**Point defects in crystals that contain aluminium: distance to the site's neighbours and change in volume per atom**

What follows is a table of distance to the site's neighbours and change in volume per atom for 12 point defects in crystals that contain aluminium, computed with PBE in GPAW 26.7.0.

```
crystal     crystal structure                                                               defect  mean distance to neighbours (Å)  change in volume (%)
Al2InN3                Cmc2_1                                           Sn-doped, cell of 24 atoms                            2.144                 0.885
Al2PN                     R3m                                                               25% Ge                            2.391                 0.256
AlP                     I-4m2  As-doped, −0.8% biaxial strain in the (001) plane, cell of 54 atoms                            2.442                 0.280
AlGa2As3                   Cm                                           Zn-doped, cell of 24 atoms                            2.468                -0.309
AlAs                 wurtzite                                                             6.25% Si                            2.468                -0.042
AlGa7As8                   Cm                                                             6.25% Ge                            2.473                 0.235
AlGaSbAs                 Pmm2                      12.5% Ti, −3% biaxial strain in the (001) plane                            2.599                 0.747
TaAlRu2                P4/mmm                                                             12.5% Ge                            2.645                -0.021
AlGa2SbAs2               P3m1                                           Mg-doped, cell of 24 atoms                            2.691                 0.621
Al5AuW2                P4/mmm                                           Zn-doped, cell of 32 atoms                            2.748                -1.225
Al4W                     I4/m                                           Ta-doped, cell of 25 atoms                            2.831                 1.183
AlIn                     R-3m                                           Si-doped, cell of 32 atoms                            3.040                -1.754
```

Knowing the distance to the site's neighbours of a crystal here tells you little about its change in volume per atom.